## Crystals of space group I4mm: elastic constant C12 and longitudinal speed of sound

The table below lists the elastic constant C12 and longitudinal speed of sound of 13 crystals of space group I4mm, all calculated with MACE-MPA-0 in MACE 0.3.16.

| crystal | C12 (GPa) | longitudinal speed of sound (km/s) |
|---|---|---|
| HfTaNbN3 | 323.37 | 6.31 |
| HfTiVN3 | 198.32 | 6.96 |
| ZrTi2N2O | 194.61 | 7.86 |
| ZrHfCrN3 | 177.01 | 6.44 |
| TiAl2RuW | 160.58 | 6.10 |
| HfMoGe | 149.56 | 4.93 |
| Pt4SiGe3 | 116.16 | 3.99 |
| TiAlRu | 111.52 | 6.07 |
| Ni4SiGe3 | 72.07 | 5.05 |
| TiAlAg | 69.85 | 5.52 |
| Pd4SiGe3 | 57.56 | 4.17 |
| Sr3HfSnO7 | 55.08 | 6.05 |
| Ba4BiPO | 26.42 | 3.20 |

In most cases, a crystal with a higher longitudinal speed of sound than another also has a higher elastic constant C12. Among the departures from this tendency is Sr3HfSnO7. Its longitudinal speed of sound of 6.05 km/s exceeds the 3.99 km/s of Pt4SiGe3, whereas its elastic constant C12 (55.08 GPa) is lower than the 116.16 GPa found for Pt4SiGe3.